We start with 12 point defects in crystals that contain zirconium. Their distance to the site's neighbours and change in volume per atom were calculated with EAM in LAMMPS, and the table shows the results.

| crystal | crystal structure | defect | mean distance to neighbours (Å) | change in volume (%) |
|---|---|---|---|---|
| ZrTi2 | P-6m2 | Ta-doped, cell of 36 atoms | 2.96 | −0.884 |
| ZrNi5 | F-43m | 20% Ag | 2.86 | 9.233 |
| ZrMo2 | I4_1/amd | Ti-doped, −0.8% biaxial strain in the (001) plane, cell of 24 atoms | 3.15 | −0.287 |
| ZrAl | WC type | W-doped, cell of 36 atoms | 3.05 | −1.118 |
| ZrCu5 | F-43m | Ti-doped, cell of 24 atoms | 2.83 | 0.229 |
| ZrCo2 | cubic Laves | 25% Mo | 2.52 | 9.415 |
| ZrNi2 | cubic Laves | Co-doped, cell of 24 atoms | 2.43 | 0.240 |
| ZrNi3 | P6_3/mmc | Al-doped, cell of 24 atoms | 2.68 | 2.590 |
| ZrCu4Ag | F-43m | Ta-doped, cell of 24 atoms | 2.87 | −0.528 |
| Zr2Ni | I4/mcm | 25% Cu, +1.2% biaxial strain in the (001) plane | 2.72 | 0.284 |
| ZrFe2 | I4_1/amd | Ti-doped, −1.5% biaxial strain in the (001) plane, cell of 24 atoms | 2.87 | −0.335 |
| Zr3Ag | P4/mmm | Pd-doped, −1% biaxial strain in the (001) plane, cell of 32 atoms | 3.11 | −0.107 |

If you sort the table by change in volume per atom, you will find that a larger change in volume per atom generally means a smaller distance to the site's neighbours. ZrNi5 with 20% Ag and Co-doped ZrNi2 are an example that does not fit. Although the change in volume per atom of ZrNi5 with 20% Ag is larger (9.233 %, versus 0.240 % for Co-doped ZrNi2), its distance to the site's neighbours is larger (2.86 Å, versus 2.43 Å). The distance to the site's neighbours is largest for Ti-doped ZrMo2 (3.15 Å) and smallest for Co-doped ZrNi2 (2.43 Å).